The following table collects the calculated surface energy and mean nearest-neighbour distance of 11 films with (100) faces. The calculations were carried out in LAMMPS 22 Jul 2025 at the EAM level.

| crystal | crystal structure | film | surface energy (J/m²) | mean nearest-neighbour distance (Å) |
|---|---|---|---|---|
| FeCo(100) | Cmmm | 4.2 Å | 2.0 | 2.43 |
| CoCu(100) | C2/m | 8.2 Å | 1.7 | 2.49 |
| Al2Cu(100) | I4/mcm | 6.1 Å | 1.3 | 2.52 |
| CuAu(100) | Pmmn | 5.6 Å | 1.6 | 2.53 |
| WMo5(100) | P2/m | 8.1 Å | 2.8 | 2.66 |
| TiW4(100) | C2/m | 19.4 Å | 3.2 | 2.71 |
| TiW(100) | P2_1/m | 5.5 Å | 2.3 | 2.71 |
| Ta2W(100) | Fmmm | 8.1 Å | 2.5 | 2.75 |
| Ag2Pd(100) | C2/m | 8.5 Å | 1.4 | 2.75 |
| TiMo(100) | Cmmm | 11.1 Å | 2.0 | 2.76 |
| TiAl2(100) | Cmmm | 7.9 Å | 1.0 | 2.80 |

Within this table, the mean nearest-neighbour distance and the surface energy show no clear relation. The largest mean nearest-neighbour distance in the table belongs to TiAl2(100), with 2.80 Å, and the smallest to FeCo(100), with 2.43 Å.